# Maximum zone-centre phonon frequency without LO shift, shear modulus and minimum optical phonon frequency of crystals that contain antimony

We calculated the maximum zone-centre phonon frequency without LO shift, shear modulus and minimum optical phonon frequency of 15 crystals that contain antimony with PET-OMat-S, running the calculations in UPET. The table gathers the results. The mean atomic mass is listed for convenience. It is taken from the formula, not from the calculations.

```
crystal                mean atomic mass (u)  max. phonon at Γ, no LO shift (cm⁻¹)  shear modulus (GPa)  min. optical phonon at Γ (cm⁻¹)
CdSnSb2 (R3m)                         118.7                                 172.5                10.08                            20.47
LuNiSb (half-Heusler)                 118.5                                 187.1                67.90                           155.32
GaIn4Sb5 (R3m)                        113.8                                 191.5                17.65                            22.49
LaNiSb (half-Heusler)                 106.5                                 154.4                38.50                           117.39
Ga2InSb3 (P6_3mc)                     103.3                                 203.4                22.60                            23.51
AlGa2InSb4 (Pmm2)                      96.0                                 310.7                24.07                            39.61
AlHgSbS (R3m)                          95.3                                 409.5                21.50                            27.16
Ba2NaLiSb2 (P-62m)                     91.4                                 264.5                12.87                            51.95
Ga2In2SbAs3 (Pm)                       89.5                                 237.0                27.53                            39.08
AlGa5Sb4As2 (Cm)                       84.4                                 331.9                30.79                            42.78
Al2In2SbAs3 (Pm)                       78.8                                 337.9                28.93                            51.17
GaIn3SbP3 (Pmm2)                       78.6                                 315.6                27.67                            42.07
Co3Cu3Sb2 (P4mm)                       76.4                                 238.7                50.27                            85.52
AlInSbP (Pmm2)                         73.6                                 351.6                27.36                            65.17
Al3Ga2SbAs4 (I-4m2)                    64.2                                 366.1                35.98                            55.51
```

For shear modulus, the table runs from 10.08 GPa for CdSnSb2 up to 67.90 GPa for LuNiSb. As a rough rule, crystals with a higher shear modulus also tend to have a higher minimum optical phonon frequency. Ga2In2SbAs3 and Ba2NaLiSb2 run against this tendency. Ga2In2SbAs3 has the higher shear modulus of the two (27.53 GPa and 12.87 GPa), while its minimum optical phonon frequency is lower (39.08 cm⁻¹ and 51.95 cm⁻¹).